Table of gap between filled and empty levels and maximum atomic spin moment for hydrogen interstitials

For 6 hydrogen interstitials we give the gap between filled and empty levels and maximum atomic spin moment. All values were computed with HSE03 using VASP. The geometries used here come from relaxations with r2SCAN.

```
crystal,crystal structure,defect,gap between filled and empty levels (eV),max. spin moment of an atom (μB)
LiSi2N3,Cmc2_1,"H interstitial, cell of 37 atoms",1.7,0.1
LaYGeO5,Pc,"H interstitial, cell of 33 atoms",1.5,0.2
Y2TaNbO8,C2,"H interstitial, cell of 25 atoms",1.5,0.8
NaYbS2,R-3m,"H interstitial, cell of 29 atoms",1.2,0.2
WO3,ReO3 type,"H interstitial, cell of 33 atoms",0.7,0.4
CrCuS2,R3m,"H interstitial, cell of 29 atoms",0.3,3.1
```

Crystals with a larger maximum atomic spin moment mostly have a smaller gap between filled and empty levels. The tendency does not hold for the H interstitial in Y2TaNbO8 and the H interstitial in NaYbS2. Although the H interstitial in Y2TaNbO8 has the larger maximum atomic spin moment of the two (0.8 μB, 0.2 μB), its gap between filled and empty levels of 1.5 eV is larger than the 1.2 eV of the H interstitial in NaYbS2. At 3.1 μB, the maximum atomic spin moment of the H interstitial in CrCuS2 is the largest in the table. That of the H interstitial in LiSi2N3, 0.1 μB, is the smallest.